### Computed elastic constant C13 and Debye temperature for crystals that contain aluminium

The table below lists the elastic constant C13 and Debye temperature of 14 crystals that contain aluminium, all of which were calculated with PBE in VASP 6.6.1.

| crystal | C13 (GPa) | elastic Debye temperature (K) |
|---|---|---|
| ScAl5N6 (R3) | 111.99 | 806.66 |
| NbAlCo2 (P4/mmm) | 144.89 | 490.48 |
| AlInAs2 (P3m1) | 27.97 | 288.06 |
| AlRh (P3m1) | 79.37 | 382.61 |
| AlNiCu2 (P3m1) | 86.58 | 397.17 |
| Al2Ga2Sb3As (R3m) | 25.58 | 278.60 |
| Lu2AlGaO6 (R3) | 73.56 | 457.19 |
| ZnAlGaSe4 (I-4) | 28.55 | 258.03 |
| Al2SbP (P-4m2) | 45.78 | 367.95 |
| Al2InCuO4 (P-6m2) | 54.81 | 575.06 |
| TiNbAl5Co (P4/mmm) | 69.61 | 546.90 |
| InAlN2 (P4/mmm) | 140.44 | 659.77 |
| TiNbAlC (P-6m2) | 89.95 | 635.89 |
| Al3P2N (P3m1) | 53.84 | 562.70 |

As a rule, though not without exceptions, the crystals with a higher elastic constant C13 are also those with a higher Debye temperature. Not all crystals follow the trend, as AlRh and Al3P2N show. The elastic constant C13 is higher for AlRh (79.37 GPa versus 53.84 GPa), but the Debye temperature of AlRh, 382.61 K, is lower than that of Al3P2N, 562.70 K.